## Computed mean nearest-neighbour distance and surface energy of films with (110) faces

We calculate the mean nearest-neighbour distance and surface energy of 14 films with (110) faces with PET-OMat-S, using UPET, and collect the results below.

```json
[
  {"crystal": "LaB6(110)", "crystal structure": "Pm-3m", "film": "11.7 Å", "mean nearest-neighbour distance (Å)": 1.867, "surface energy (J/m²)": 2.43},
  {"crystal": "FeNiB(110)", "crystal structure": "Fmmm", "film": "5.3 Å", "mean nearest-neighbour distance (Å)": 2.037, "surface energy (J/m²)": 2.40},
  {"crystal": "FeCo(110)", "crystal structure": "CsCl type", "film": "6.0 Å", "mean nearest-neighbour distance (Å)": 2.422, "surface energy (J/m²)": 2.35},
  {"crystal": "AlNi(110)", "crystal structure": "P2_13", "film": "9.8 Å", "mean nearest-neighbour distance (Å)": 2.396, "surface energy (J/m²)": 2.09},
  {"crystal": "AlFe2Si(110)", "crystal structure": "Heusler", "film": "5.9 Å", "mean nearest-neighbour distance (Å)": 2.406, "surface energy (J/m²)": 1.99},
  {"crystal": "NbNiSi(110)", "crystal structure": "half-Heusler", "film": "9.9 Å", "mean nearest-neighbour distance (Å)": 2.400, "surface energy (J/m²)": 1.80},
  {"crystal": "HfCoSi(110)", "crystal structure": "half-Heusler", "film": "10.1 Å", "mean nearest-neighbour distance (Å)": 2.412, "surface energy (J/m²)": 1.59},
  {"crystal": "MgTi(110)", "crystal structure": "CsCl type", "film": "11.8 Å", "mean nearest-neighbour distance (Å)": 2.863, "surface energy (J/m²)": 1.21},
  {"crystal": "AlCu(110)", "crystal structure": "P4/mmm", "film": "6.2 Å", "mean nearest-neighbour distance (Å)": 2.590, "surface energy (J/m²)": 1.20},
  {"crystal": "Ti5Te2Se2(110)", "crystal structure": "C2/m", "film": "6.7 Å", "mean nearest-neighbour distance (Å)": 2.571, "surface energy (J/m²)": 1.08},
  {"crystal": "ScCoTe(110)", "crystal structure": "half-Heusler", "film": "8.6 Å", "mean nearest-neighbour distance (Å)": 2.508, "surface energy (J/m²)": 1.08},
  {"crystal": "Cd2Ni3Sn2(110)", "crystal structure": "C2/m", "film": "3.9 Å", "mean nearest-neighbour distance (Å)": 2.507, "surface energy (J/m²)": 0.99},
  {"crystal": "TaAgS3(110)", "crystal structure": "Cmcm", "film": "13.2 Å", "mean nearest-neighbour distance (Å)": 2.454, "surface energy (J/m²)": 0.71},
  {"crystal": "LiPb(110)", "crystal structure": "CsCl type", "film": "7.4 Å", "mean nearest-neighbour distance (Å)": 3.062, "surface energy (J/m²)": 0.45}
]
```

Crystals with a larger mean nearest-neighbour distance mostly have a lower surface energy. The trend fails for MgTi(110) against TaAgS3(110): MgTi(110) leads in mean nearest-neighbour distance (2.863 Å against 2.454 Å), but its surface energy is higher (1.21 J/m² against 0.71 J/m²).

At 2.43 J/m², the surface energy of LaB6(110) is the highest in the set. LiPb(110) has the lowest, 0.45 J/m². FeCo(110) and TaAgS3(110) have nearly the same mean nearest-neighbour distance, 2.422 Å and 2.454 Å, but clearly different surface energies, 2.35 J/m² and 0.71 J/m². The 3 crystals that contain iron have a mean surface energy of 2.25 J/m², the others 1.33 J/m².